## Table of Fermi velocity and volume per atom for crystals that contain carbon

This table gives the Fermi velocity and volume per atom of 8 crystals that contain carbon. The values come from WC calculations run in Quantum ESPRESSO 7.5. Unlike the other columns, the mean atomic mass is fixed by the formula.

```
crystal	mean Fermi velocity (×10⁵ m/s)	volume per atom (Å³)	mean atomic mass (u)
InC (P6_3/mmc)	6.1	15.981	63
ZrWC (P3m1)	2.1	14.206	96
LaNiC2 (Amm2)	2.9	13.576	55
TiCrC (R3m)	2.4	11.101	37
VC (rock salt)	4.8	8.775	31
MoC (WC type)	5.6	10.216	54
TaC (P6_3/mmc)	6.5	12.958	96
WC (zinc blende)	4.4	12.778	98
```

Among these crystals, the Fermi velocity is highest for TaC (6.5 ×10⁵ m/s). It is lowest for ZrWC (2.1 ×10⁵ m/s). In this table, the Fermi velocity does not follow the mean atomic mass in any clear way.